Calculations with PBE in VASP provided the formation energy, density and mean nearest-neighbour distance of 11 crystals of four elements, which are presented in the following table. The mean atomic mass is determined by the formula of each crystal and is therefore independent of the calculations.

| crystal | structure | formation energy (eV/atom) | mean atomic mass (u) | density (g/cm³) | mean nearest-neighbour distance (Å) |
|---|---|---|---|---|---|
| ZnInTlO4 | R3m | -1.1606 | 64 | 7.5 | 2.11 |
| Ga6AsP4N | P1 | -0.3246 | 53 | 4.5 | 2.22 |
| BaSrIn4Bi4 | P-3m1 | -0.3676 | 152 | 6.6 | 3.06 |
| Sc2GeSe2S2 | Imm2 | -1.2536 | 55 | 4.1 | 2.58 |
| TiNbSi2Ge2 | C2 | -0.4412 | 57 | 6.2 | 2.60 |
| SiGe2SnPb8 | I4/mmm | 0.1611 | 162 | 8.4 | 3.10 |
| AlCuGeAs2 | Pmmm | 0.2252 | 63 | 5.1 | 2.59 |
| NiPt7Si7Ge | Pm | -0.6198 | 106 | 11.6 | 2.41 |
| HfInFe2Sb | I4mm | 0.1773 | 105 | 9.2 | 2.70 |
| HfTi5CN5 | Cm | -1.6097 | 42 | 6.9 | 2.11 |
| KYZr2O6 | P4/mmm | -3.0989 | 41 | 4.8 | 2.22 |

A positive relation between mean nearest-neighbour distance and mean atomic mass is apparent. Crystals whose mean nearest-neighbour distance is larger generally have a higher mean atomic mass, though not in every case. Sc2GeSe2S2 and ZnInTlO4 go against this tendency. Sc2GeSe2S2 has the larger mean nearest-neighbour distance of the two (2.58 Å against 2.11 Å). Yet its mean atomic mass is lower: 55 u against 64 u. Another departure is seen for TiNbSi2Ge2 relative to NiPt7Si7Ge, where a larger mean nearest-neighbour distance of 2.60 Å, against 2.41 Å, is accompanied by a mean atomic mass that is lower (57 u as opposed to 106 u for NiPt7Si7Ge).

These calculations do not indicate whether each crystal can be produced. Some of the crystals considered exist only on paper.